# Computed elastic constant C44, minimum optical phonon frequency and longitudinal speed of sound of some crystals of four elements

Calculations with PBEsol in VASP give the elastic constant C44, minimum optical phonon frequency and longitudinal speed of sound of the 10 crystals of four elements collected in the table.

| crystal | structure | C44 (GPa) | min. optical phonon at Γ (cm⁻¹) | longitudinal speed of sound (km/s) |
|---|---|---|---|---|
| ZnAlSbSe | R3m | 25 | 46 | 4.4 |
| Zn3HgTe2Se2 | P3m1 | 17 | 21 | 3.5 |
| Ga2InAsP2 | I-4m2 | 54 | 70 | 5.2 |
| Zn2CdTe2Se | P3m1 | 17 | 29 | 3.6 |
| InCd2CuSe4 | I-42m | 26 | 47 | 3.8 |
| TaAlNiRu | P4mm | 91 | 135 | 5.2 |
| ScInCu2O4 | R-3m | 18 | 44 | 6.0 |
| MgAlInO4 | R3m | 70 | 118 | 7.3 |
| La2SnPbO6 | R-3 | 34 | 78 | 4.5 |
| Al2InSbP2 | I-4m2 | 45 | 66 | 5.4 |

The mean elastic constant C44 is 21 GPa for the 4 crystals that contain selenium and 52 GPa for the rest of the table. By and large, minimum optical phonon frequency and elastic constant C44 rise together in this table, with a higher minimum optical phonon frequency usually meaning a higher elastic constant C44. The tendency has exceptions. One is La2SnPbO6, which has a higher minimum optical phonon frequency than Ga2InAsP2 (78 cm⁻¹ against 70 cm⁻¹) but an elastic constant C44 of 34 GPa, lower than the 54 GPa of Ga2InAsP2. Calculations of this kind do not show whether all of these crystals can actually be made, and some of them exist only on paper.